Below are 9 films that contain niobium with their ionisation energy and minimum direct gap. All values were calculated with PBEsol in VASP.

| crystal | crystal structure | film | ionisation energy (eV) | minimum direct gap (eV) |
|---|---|---|---|---|
| NbGaO4(100) | C2/m | 6.0 Å | 7.59 | 3.70 |
| YNbO4(001) | P2/c | 5.3 Å | 7.27 | 4.10 |
| LaNbO4(010) | C2/c | 11.4 Å | 6.89 | 3.62 |
| NbNO(001) | P2_1/c | 5.1 Å | 6.86 | 1.66 |
| LaNbSi2O8(100) | I-4m2 | 3.4 Å | 6.76 | 1.36 |
| TaNbO5(010) | P2_1/m | 5.7 Å | 6.17 | 2.51 |
| NbBiTe4(100) | Pmn2_1 | 5.7 Å | 4.88 | 0.43 |
| NbCo2SbS2(100) | Pmn2_1 | 3.6 Å | 4.81 | 0.32 |
| NbSiC2(11-20) | P6_3mc | 6.4 Å | 4.18 | 0.58 |

In most cases a higher ionisation energy goes with a larger minimum direct gap, although there are exceptions. There are exceptions, such as NbGaO4(100) compared with YNbO4(001). The ionisation energy is higher for NbGaO4(100), at 7.59 eV rather than 7.27 eV, and yet the minimum direct gap is smaller, at 3.70 eV rather than 4.10 eV. Split the table into the 6 crystals that contain oxygen and the rest, and the mean minimum direct gap is 2.83 eV in the first group and 0.44 eV in the second. The ionisation energy hardly differs between LaNbO4(010) (6.89 eV) and LaNbSi2O8(100) (6.76 eV), whereas the minimum direct gap does: 3.62 eV for LaNbO4(010), 1.36 eV for LaNbSi2O8(100).